**Crystals of space group I422: mean nearest-neighbour distance, maximum zone-centre phonon frequency without LO shift, formation energy and minimum optical phonon frequency**

For each of 12 crystals of space group I422, the table shows the mean nearest-neighbour distance, maximum zone-centre phonon frequency without LO shift, formation energy and minimum optical phonon frequency. These figures were computed with PET-OMat-S, using UPET.

| crystal | mean nearest-neighbour distance (Å) | max. phonon at Γ, no LO shift (cm⁻¹) | formation energy (eV/atom) | min. optical phonon at Γ (cm⁻¹) |
|---|---|---|---|---|
| Al4CuRh | 2.5686 | 339.2 | -0.425 | 126 |
| Al4CuIr | 2.5787 | 329.0 | -0.414 | 114 |
| Ga4CuIr | 2.6208 | 251.7 | -0.227 | 85 |
| In4NiCu | 2.7576 | 177.4 | -0.052 | 72 |
| Al4CuAu | 2.6381 | 276.9 | -0.167 | 70 |
| V2Se8I | 2.4884 | 330.9 | -0.436 | 29 |
| CuPt4Ir | 2.5753 | 314.1 | 0.237 | -33 |
| HgPdPb4 | 3.0765 | 128.6 | -0.077 | -36 |
| NaAuB2Te4 | 2.4826 | 591.8 | 0.147 | -53 |
| Sb2Se8I | 2.6025 | 167.9 | 0.045 | -70 |
| Ni4BC | 2.1076 | 486.8 | 0.104 | -182 |
| Pd4BC | 2.3280 | 225.2 | 0.381 | -191 |

There is a broad trend in the table. A higher maximum zone-centre phonon frequency without LO shift tends to go with a smaller mean nearest-neighbour distance, though not in every case. Not every crystal fits. Al4CuIr has the higher maximum zone-centre phonon frequency without LO shift (329.0 cm⁻¹, against 225.2 cm⁻¹ for Pd4BC) but the larger mean nearest-neighbour distance (2.5787 Å, against 2.3280 Å). Some frequencies in the table may be negative. These are imaginary frequencies, and they show that the structure would not stay in this form.